The values below are mean nearest-neighbour distance and density of 9 crystals that contain tin, computed with r2SCAN as implemented in VASP. Mean atomic masses are taken from the formulas, while all other values are calculated.

| crystal | structure | mean atomic mass (u) | mean nearest-neighbour distance (Å) | density (g/cm³) |
|---|---|---|---|---|
| Ta6SiSn | Pm-3 | 154.06 | 2.644 | 14.506 |
| LiAuSn | P6_3/mmc | 107.54 | 2.821 | 9.227 |
| CdSn3Te4 | P4/mmm | 122.37 | 3.104 | 6.518 |
| VSn3O8 | Immm | 44.59 | 1.986 | 6.397 |
| CuAgHgSnSe4 | I-4 | 100.83 | 2.505 | 6.343 |
| HfSn3Se8 | Pm-3m | 97.20 | 2.825 | 6.313 |
| Cd2SiSnAs4 | Aem2 | 83.91 | 2.450 | 5.314 |
| K2SnPbO4 | P-6m2 | 58.51 | 2.215 | 4.864 |
| VSnS4 | Cmmm | 49.65 | 2.408 | 3.990 |

As a tendency, the mean atomic mass grows with the density across these crystals. The tendency does not hold for VSn3O8 and Cd2SiSnAs4. With 6.397 g/cm³ against 5.314 g/cm³, VSn3O8 leads in density, while its mean atomic mass of 44.59 u is lower than the 83.91 u of Cd2SiSnAs4. Although Cd2SiSnAs4 has heavier atoms than VSn3O8, its density is lower. Its volume per atom of 26.22 Å³, compared with 11.57 Å³ for VSn3O8, accounts for this, as density equals mean atomic mass over volume per atom.